### Data set: mean nearest-neighbour distance and surface energy of films with (11-20) faces

The data set covers 12 films with (11-20) faces. Their mean nearest-neighbour distance and surface energy are computed values, from PET-OMat-S calculations run in UPET.

| crystal | crystal structure | film | mean nearest-neighbour distance (Å) | surface energy (J/m²) |
|---|---|---|---|---|
| Si2GeC(11-20) | P3m1 | 10.3 Å | 2.0249 | 0.18 |
| MnZnSO(11-20) | P3m1 | 5.5 Å | 2.0430 | 0.52 |
| MgNiO2(11-20) | R-3m | 8.9 Å | 2.0439 | 2.07 |
| InBP2(11-20) | P3m1 | 5.4 Å | 2.0965 | 0.21 |
| NbN(11-20) | WC type | 8.9 Å | 2.1574 | 2.71 |
| AlGaInP3(11-20) | P3m1 | 6.0 Å | 2.3898 | 0.72 |
| LiNbS2(11-20) | P6_3/mmc | 5.1 Å | 2.4202 | 1.24 |
| AlGaIn2P4(11-20) | P3m1 | 10.1 Å | 2.4285 | 0.54 |
| AlGaInAs3(11-20) | P3m1 | 6.2 Å | 2.5029 | 0.56 |
| GaAuTe2(11-20) | R3m | 4.5 Å | 2.6175 | 0.04 |
| AlAg(11-20) | WC type | 7.3 Å | 2.7104 | 0.83 |
| CaGa2(11-20) | P6_3/mmc | 4.5 Å | 2.7571 | 0.84 |

Within this table, surface energy and mean nearest-neighbour distance show no clear relationship. The values of surface energy span from 0.04 J/m² (GaAuTe2(11-20)) up to 2.71 J/m² (NbN(11-20)).